We calculated the density of states near the Fermi level and density of 12 crystals that contain silicon with r2SCAN, using the unnamed code, and list them in the table. The mean atomic mass in the table is not a result of the calculations but follows directly from the formula.

<table>
<tr><th>crystal</th><th>DOS within 0.2 eV of the Fermi level (states/eV per atom)</th><th>mean atomic mass (u)</th><th>density (g/cm³)</th></tr>
<tr><td>Be2Si (antifluorite)</td><td>0.122</td><td>15.37</td><td>2.1</td></tr>
<tr><td>Si3C (P-4m2)</td><td>0.079</td><td>24.07</td><td>2.7</td></tr>
<tr><td>SiC (NiAs type)</td><td>0.073</td><td>20.05</td><td>4.0</td></tr>
<tr><td>ZnAl2SiO6 (P4/mmm)</td><td>0.114</td><td>24.34</td><td>4.2</td></tr>
<tr><td>Si2Ge3C (P3m1)</td><td>0.099</td><td>47.68</td><td>4.4</td></tr>
<tr><td>TiVSi (P4/nmm)</td><td>0.732</td><td>42.30</td><td>4.9</td></tr>
<tr><td>Ti2SiGe (P2/m)</td><td>0.498</td><td>49.11</td><td>5.4</td></tr>
<tr><td>CoSi (Pnma)</td><td>0.478</td><td>43.51</td><td>6.4</td></tr>
<tr><td>NiSi (CsCl type)</td><td>0.238</td><td>43.39</td><td>6.6</td></tr>
<tr><td>NiPdSiGe (Pmc2_1)</td><td>0.254</td><td>66.46</td><td>7.9</td></tr>
<tr><td>VW2Si6 (C2/m)</td><td>0.291</td><td>65.24</td><td>8.2</td></tr>
<tr><td>TaWSi4 (P4/mmm)</td><td>0.195</td><td>79.52</td><td>9.5</td></tr>
</table>

Crystals with a higher density tend to have a higher mean atomic mass as well. One exception is NiSi, which has a higher density than Si2Ge3C (6.6 g/cm³ against 4.4 g/cm³) but a lower mean atomic mass (43.39 u against 47.68 u). The atoms of Si2Ge3C are heavier than those of NiSi, yet Si2Ge3C is the less dense crystal. The reason is its volume per atom of 18.071 Å³, compared with 10.966 Å³ for NiSi, since density is the mean atomic mass divided by this volume. Of the crystals in the table, TaWSi4 has the highest density, at 9.5 g/cm³, while Be2Si has the lowest, at 2.1 g/cm³. If we separate the 3 crystals that contain carbon from the rest, their mean density is 3.7 g/cm³, compared with 6.1 g/cm³ for the rest.